Films that contain germanium: calculated minimum direct gap and electron affinity

The table below lists the minimum direct gap and electron affinity of 11 films that contain germanium, calculated at the PBE+D3(BJ) level with GPAW. Structural relaxation preceded these calculations and was done with PBEsol.

| crystal | crystal structure | film | minimum direct gap (eV) | electron affinity (eV) |
|---|---|---|---|---|
| GeSnO4(010) | Cmmm | 6.6 Å | 1.32 | 6.183 |
| InAgGe2O6(11-20) | R-3 | 10.4 Å | 1.32 | 5.596 |
| Zn2GeO4(110) | I-42d | 12.6 Å | 2.18 | 5.411 |
| GeO2(0001) | P3_121 | 7.6 Å | 2.89 | 5.186 |
| Si2GeN4(010) | P2_1/m | 5.9 Å | 1.69 | 4.476 |
| Si2Ge3C(11-20) | P3m1 | 3.7 Å | 0.74 | 4.243 |
| Cu2GeSe3(100) | Imm2 | 4.0 Å | 0.54 | 4.164 |
| MgGeAs2(010) | Pna2_1 | 8.4 Å | 1.32 | 4.092 |
| GeSn(11-20) | wurtzite | 6.5 Å, H-capped | 1.75 | 3.213 |
| SiGe2Sn(11-20) | R3m | 6.2 Å, H-capped | 1.53 | 3.208 |
| Ge3Sn(11-20) | R3m | 4.2 Å, H-capped | 2.10 | 3.050 |

No systematic connection between the minimum direct gap and the electron affinity is apparent in these data. A mean electron affinity of 5.594 eV is found for the 4 crystals that contain oxygen, against 3.778 eV for the remaining crystals. Of all entries, GeSnO4(010) shows the largest electron affinity, 6.183 eV, and Ge3Sn(11-20) the smallest, 3.050 eV.